Using GPAW with PW91, we obtained the effective electron mass and band gap of 10 crystals that contain mercury, listed below. We used structures previously relaxed at the PBE level.

| crystal | structure | electron mass (mₑ) | band gap (eV) |
|---|---|---|---|
| MgZn2Hg3S6 | P3m1 | 0.07 | 0.31 |
| Zn2CdHgTe4 | Cm | 0.04 | 0.32 |
| Mg2Zn3Hg3S8 | P3m1 | 0.11 | 0.37 |
| Mg3CdHg2Te6 | Pm | 0.06 | 0.47 |
| Zn5Hg3S8 | P3m1 | 0.09 | 0.50 |
| HgPbS2 | P3m1 | 0.18 | 0.63 |
| ZnBe2Cd4HgSe8 | Cm | 0.09 | 0.65 |
| Zn3HgS4 | P3m1 | 0.12 | 0.78 |
| AgHgAsS3 | Cc | 0.56 | 1.20 |
| Na2HgO2 | I4/mmm | 0.55 | 1.72 |

The band gap is largest for Na2HgO2 (1.72 eV) and smallest for MgZn2Hg3S6 (0.31 eV). The effective electron mass and the band gap broadly rise together: where the effective electron mass is larger, the band gap is mostly larger. Compare Mg2Zn3Hg3S8 and Zn5Hg3S8: the effective electron mass is larger for Mg2Zn3Hg3S8 (0.11 mₑ against 0.09 mₑ), while the band gap of Mg2Zn3Hg3S8 is smaller (0.37 eV against 0.50 eV).